## Formation energy and band gap of crystals that contain fluorine

For 6 crystals that contain fluorine, formation energy and band gap were calculated with rSCAN using VASP 6.6.1 and are tabulated below. Unlike the other columns, the mean atomic mass is taken from the formula.

```
crystal              formation energy (eV/atom)  mean atomic mass (u)  band gap (eV)
LiBF4 (P-43m)                           −3.1391                    16           9.76
LiGaF4 (P-43m)                          −2.9077                    25           6.45
HfNF (half-Heusler)                     −2.7316                    70           4.41
ZrNF (half-Heusler)                     −2.6696                    41           3.63
TiNF (half-Heusler)                     −2.1297                    27           1.88
BiTeF (P6_3mc)                          −1.2210                   119           1.42
```

Of all entries, BiTeF has the highest formation energy and LiBF4 the lowest formation energy, at −1.2210 eV/atom and −3.1391 eV/atom. The order by formation energy is the exact reverse of the order by band gap. In the series TiNF −2.1297 eV/atom, ZrNF −2.6696 eV/atom, HfNF −2.7316 eV/atom, one element moves down its group and the formation energy falls at each step.